### Calculated static permittivity, electronic permittivity and elastic constant C12 of crystals of three elements

Below are the static permittivity, electronic permittivity and elastic constant C12 of 6 crystals of three elements. All values were calculated at the PBEsol level with ABINIT.

```
crystal         structure  static relative permittivity  electronic relative permittivity  C12 (GPa)
K3I2Cl              P-3m1                             6                              2.81          8
Cs4SnS4             P-43m                             9                              3.87          9
CaLiH3   cubic perovskite                            23                              5.47          7
MgZnSe2              P3m1                             9                              6.01         43
YAlN2                P3m1                            12                              6.22         92
ScInN2               P3m1                            13                              6.92        129
```

At the upper end of the elastic constant C12 values is ScInN2 with 129 GPa. At the lower end is CaLiH3 with 7 GPa. There is a general tendency for the electronic permittivity to be higher in crystals whose elastic constant C12 is higher, with some departures. An exception is K3I2Cl: its elastic constant C12 (8 GPa) is higher than that of CaLiH3 (7 GPa), yet its electronic permittivity (2.81) is lower than that of CaLiH3 (5.47).